**Point defects in crystals that contain oxygen: maximum gap near the Fermi level and maximum atomic spin moment**

This table contains maximum gap near the Fermi level and maximum atomic spin moment of 10 point defects in crystals that contain oxygen. The values come from r2SCAN calculations run in the unnamed plane-wave code. The geometries were taken from a previous relaxation with PBEsol.

```
crystal,crystal structure,defect,max. gap near the Fermi level (eV),max. spin moment of an atom (μB)
Ba2LaTaO6,R-3,"Sn-doped, cell of 40 atoms",4.095,0.114
ZrHfGe2O8,I-4,"Al-doped, cell of 24 atoms",4.596,0.117
HfTiO4,P2_1,25% Nb,2.972,0.313
HfSnO4,P-42_1m,"Sn vacancy, cell of 47 atoms",3.129,0.490
Sr2TiGeO6,Fm-3m,"N-doped, cell of 40 atoms",2.478,0.491
ZrTi3O8,P2,"N-doped, cell of 24 atoms",1.411,0.612
ZrHfSi2O8,I-4m2,"Si vacancy (site 2 of 2), cell of 47 atoms",4.013,0.823
ZnSe2O5,Pbcn,"Se vacancy, cell of 31 atoms",2.404,1.081
K2TaSbO6,Fm-3m,"middle pair of N dopants, cell of 40 atoms",1.749,1.277
ZnNi3O4,R-3m,"Li-doped, cell of 32 atoms",1.791,1.597
```

Of all entries, Al-doped ZrHfGe2O8 shows the largest maximum gap near the Fermi level (4.596 eV) and N-doped ZrTi3O8 the smallest (1.411 eV). The data show a tendency for maximum gap near the Fermi level to decrease as maximum atomic spin moment increases: entries with a larger maximum atomic spin moment mostly have a smaller maximum gap near the Fermi level. The tendency does not hold for the Si vacancy in ZrHfSi2O8 compared with HfTiO4 with 25% Nb. With maximum atomic spin moment values of 0.823 μB and 0.313 μB, their maximum gaps near the Fermi level are 4.013 eV and 2.972 eV, so the maximum gap near the Fermi level of the Si vacancy in ZrHfSi2O8 is larger. The Se vacancy in ZnSe2O5 and N-doped ZrTi3O8 also depart from the tendency. The Se vacancy in ZnSe2O5 has the larger maximum atomic spin moment, 1.081 μB compared with 0.612 μB, but its maximum gap near the Fermi level of 2.404 eV is larger than the 1.411 eV of N-doped ZrTi3O8. The 4 crystals that contain hafnium have a mean maximum gap near the Fermi level of 3.678 eV. For the others the mean is 2.321 eV.